Calculated shear modulus, longitudinal speed of sound, Poisson's ratio and volume per atom of crystals that contain aluminium

Calculated shear modulus, longitudinal speed of sound, Poisson's ratio and volume per atom are given for 10 crystals that contain aluminium. The calculations used PET-OMat-S and were run in UPET.

```
crystal      structure  shear modulus (GPa)  longitudinal speed of sound (km/s)  Poisson's ratio  volume per atom (Å³)
Al2GaB3N6         P31m               129.49                              10.231             0.27                 8.503
AlFe2Si        Heusler               113.48                               7.535             0.27                10.998
Ta5AlC6          P-3m1               165.16                               6.366             0.26                11.033
AlGa3Co4         Im-3m                67.72                               5.647             0.33                11.869
Al6Co2Cu3Rh       Cmmm                58.92                               5.995             0.32                12.717
Al2Ni3Sb2           Cm                52.67                               5.136             0.30                16.118
NbAl              Cmmm                69.24                               6.379             0.30                16.956
Al6AsP5             Cm                45.77                               7.446             0.26                21.292
Al2Ga4As3P3         P1                42.90                               5.577             0.24                22.243
AlCdAsSe           R3m                26.03                               4.370             0.29                26.239
```

The largest volume per atom in the table belongs to AlCdAsSe (26.239 Å³), the smallest to Al2GaB3N6 (8.503 Å³). The volume per atom and the shear modulus broadly move in opposite directions: a larger volume per atom usually comes with a lower shear modulus. NbAl and Al6Co2Cu3Rh do not follow this tendency. NbAl has the larger volume per atom (16.956 Å³ against 12.717 Å³), but its shear modulus (69.24 GPa) is higher than that of Al6Co2Cu3Rh (58.92 GPa). For the 3 crystals in the table that contain arsenic, the volume per atom averages 23.258 Å³. The remaining crystals average 12.599 Å³.